# Calculated work function, mean nearest-neighbour distance and surface energy for films with (110) faces that contain silicon

This report covers 16 films with (110) faces that contain silicon. Their work function, mean nearest-neighbour distance and surface energy were obtained from PBEsol calculations carried out with VASP.

| crystal | crystal structure | film | work function (eV) | mean nearest-neighbour distance (Å) | surface energy (J/m²) |
|---|---|---|---|---|---|
| ZrTiSi4(110) | C2/m | 10.5 Å | 3.25 | 2.4828 | 2.1 |
| CeAlSi(110) | I4_1md | 4.4 Å | 3.51 | 2.6120 | 1.3 |
| TiNiSi(110) | half-Heusler | 9.8 Å | 4.15 | 2.3280 | 2.6 |
| HfTiSi4(110) | F222 | 8.4 Å | 4.18 | 2.5337 | 2.4 |
| TiTaSi2Ge2(110) | F222 | 8.4 Å | 4.26 | 2.5431 | 2.3 |
| Si2Sn(110) | I4/mmm | 4.7 Å | 4.27 | 2.6085 | 0.6 |
| ZrHfSi2(110) | P4/mmm | 13.3 Å | 4.54 | 2.6299 | 1.2 |
| NiSi2(110) | fluorite | 11.5 Å | 4.68 | 2.2975 | 1.3 |
| Si(110) | I4_1/amd | 11.8 Å | 4.73 | 2.4415 | 1.3 |
| NiPdSiGe(110) | Pmm2 | 7.0 Å | 4.79 | 2.4118 | 1.0 |
| CoSi2(110) | fluorite | 3.8 Å | 4.84 | 2.2678 | 1.9 |
| NiSi(110) | Pmmn | 8.8 Å | 4.86 | 2.2988 | 1.2 |
| CoNiSiGe(110) | Pmm2 | 4.4 Å | 4.90 | 2.3285 | 1.3 |
| NiRuSi2(110) | P4/mmm | 4.1 Å | 5.04 | 2.4023 | 1.4 |
| WMoSi4(110) | Cmme | 3.9 Å | 5.06 | 2.4000 | 2.8 |
| BeOs2Si(110) | Heusler | 8.1 Å | 5.07 | 2.4464 | 2.7 |

In this table the mean nearest-neighbour distance and the surface energy show no clear relation to each other. WMoSi4(110) has the highest surface energy in the table, at 2.8 J/m², and Si2Sn(110) has the lowest surface energy, at 0.6 J/m². With nearly equal mean nearest-neighbour distance (2.3280 Å and 2.3285 Å), TiNiSi(110) and CoNiSiGe(110) still end up with quite different values of the surface energy, 2.6 J/m² and 1.3 J/m².